## Table of density of states near the Fermi level and outward shift of the neighbours for point defects in crystals that contain carbon

Below are the density of states near the Fermi level and outward shift of the neighbours of 8 point defects in crystals that contain carbon. All values come from calculations with PBE in the unnamed code.

| crystal | crystal structure | defect | DOS within 0.4 eV of the Fermi level (states/eV per atom) | mean outward shift of neighbours (Å) |
|---|---|---|---|---|
| TiAlWC | R3m | Ti vacancy, cell of 27 atoms | 0.47 | -0.004 |
| Zr5C2N3 | R-3m | N vacancy (site 2 of 2), cell of 39 atoms | 0.27 | 0.058 |
| Nb3CN2 | Amm2 | N-on-C antisite, cell of 30 atoms | 0.37 | 0.002 |
| Nb2CN | Imm2 | N-on-C antisite, cell of 32 atoms | 0.47 | 0.002 |
| Hf4CN2 | I-4m2 | Hf vacancy (5-fold site), cell of 34 atoms | 0.45 | 0.100 |
| In2CN | R-3m | N vacancy, cell of 27 atoms | 0.36 | 0.138 |
| Ti2Mo2CN | I-4m2 | Ti vacancy, cell of 29 atoms | 0.63 | -0.048 |
| Nb4PC2S | P-6m2 | S-on-P antisite, +2.4% biaxial strain in the (0001) plane, cell of 32 atoms | 0.40 | 0.032 |

Crystals with a higher density of states near the Fermi level tend to have a smaller outward shift of the neighbours, though not without exception. Not every pair follows the tendency. The Hf vacancy in Hf4CN2 has the higher density of states near the Fermi level (0.45 states/eV per atom, compared with 0.37 states/eV per atom for the N-on-C antisite in Nb3CN2), yet its outward shift of the neighbours is larger (0.100 Å, compared with 0.002 Å). Of the crystals in the table, the N vacancy in In2CN has the largest outward shift of the neighbours (0.138 Å) and the Ti vacancy in Ti2Mo2CN has the smallest outward shift of the neighbours (-0.048 Å).